# Films that contain cadmium: calculated band gap, ionisation energy and electron affinity

The table below lists 8 films that contain cadmium together with their band gap, ionisation energy and electron affinity, all of which were calculated with PBE in CP2K 2026.2. Before these calculations, the crystal structures had been relaxed with a different method, namely LDA.

| crystal | crystal structure | film | band gap (eV) | ionisation energy (eV) | electron affinity (eV) |
|---|---|---|---|---|---|
| Cd3Te2Se(11-20) | P3m1 | 4.5 Å | 2.2 | 5.4 | 3.15 |
| MgCd3O4(110) | – | 14 Å, Mg at the surface | 0.5 | 5.1 | 4.61 |
| CdSnTe2(11-20) | R-3m | 4.3 Å | 0.8 | 4.8 | 4.03 |
| Zn3Cd2Se2S3(11-20) | R3m | 3.9 Å | 2.5 | 5.9 | 3.43 |
| CdO(110) | – | 14 Å, Cd at the surface | 0.3 | 5.7 | 5.34 |
| Cd5Te4S(11-20) | R3m | 8.9 Å | 1.6 | 5.0 | 3.42 |
| ZnCdTeSe(11-20) | R3m | 12.7 Å | 1.2 | 5.1 | 3.94 |
| CdHgTeS(11-20) | P3m1 | 6.5 Å | 1.5 | 5.5 | 3.99 |

The band gap ranges from 0.3 eV for CdO(110) up to 2.5 eV for Zn3Cd2Se2S3(11-20), so these two crystals mark the smallest and the largest band gap in the table. If we order the crystals by band gap, we see that those with a larger band gap mostly have a smaller electron affinity, though not in every case. A counterexample is provided by Zn3Cd2Se2S3(11-20), whose band gap of 2.5 eV is larger than the 2.2 eV of Cd3Te2Se(11-20), while its electron affinity (3.43 eV) is nevertheless larger than the 3.15 eV of Cd3Te2Se(11-20). If we separate out the 3 crystals that contain selenium, their mean band gap is 2.0 eV, while the others average 0.9 eV.